VASP calculations with HSE06 supplied the band gap and mean nearest-neighbour distance of the 6 films that contain boron tabulated below.

| crystal | crystal structure | film | band gap (eV) | mean nearest-neighbour distance (Å) |
|---|---|---|---|---|
| AlBN2(11-20) | R3m | 7.1 Å | 3.34 | 1.59 |
| GaBN2(11-20) | P3m1 | 4.3 Å | 2.77 | 1.58 |
| AlBPN(11-20) | P3m1 | 7.9 Å | 2.60 | 1.70 |
| ScBN2(11-20) | P3m1 | 4.6 Å | 2.22 | 1.62 |
| Mg3BN3(110) | P4/mmm | 6.5 Å | 1.64 | 1.74 |
| Al2BAs3(010) | Imm2 | 22.8 Å | 1.30 | 2.22 |

- A larger mean nearest-neighbour distance goes, on the whole, with a smaller band gap.
- AlBN2(11-20) runs against this tendency: its mean nearest-neighbour distance of 1.59 Å is larger than that of GaBN2(11-20) (1.58 Å), yet its band gap, 3.34 eV, is larger than the 2.77 eV of GaBN2(11-20).
- AlBN2(11-20) shows the largest band gap in the table (3.34 eV), while Al2BAs3(010) shows the smallest (1.30 eV).